The band gap, density, formation energy and mean nearest-neighbour distance of 8 crystals that contain selenium were obtained from LDA calculations run in Quantum ESPRESSO 7.5, and the results are tabulated here.

```
crystal       structure  band gap (eV)  density (g/cm³)  formation energy (eV/atom)  mean nearest-neighbour distance (Å)
CaMoSe2Cl         I-4m2          0.000             4.38                       -0.94                                 2.52
InCoTeSe           P3m1          0.000             7.49                       -0.20                                 2.58
NbWSeS3            P3m1          0.000             6.89                       -1.02                                 2.44
Hg6SeS5            P3m1          0.000             7.93                       -0.22                                 2.53
Cd6SeS5            P3m1          0.584             5.16                       -0.65                                 2.51
MgZnSeS            P3m1          1.891             3.84                       -1.05                                 2.37
SrSe          rock salt          1.897             4.82                       -2.13                                 3.06
K2Se       antifluorite          2.091             2.55                       -1.14                                 3.22
```

Where the density was higher, the formation energy was usually higher too. The tendency did not hold for SrSe and MgZnSeS. SrSe had a density of 4.82 g/cm³ and a formation energy of -2.13 eV/atom, while MgZnSeS had 3.84 g/cm³ and -1.05 eV/atom, so the higher density came with the lower formation energy. Of the crystals in the table, Hg6SeS5 had the highest density, at 7.93 g/cm³, and K2Se the lowest, at 2.55 g/cm³. Whether every crystal listed can actually be made was not shown by these calculations. Some exist only on paper.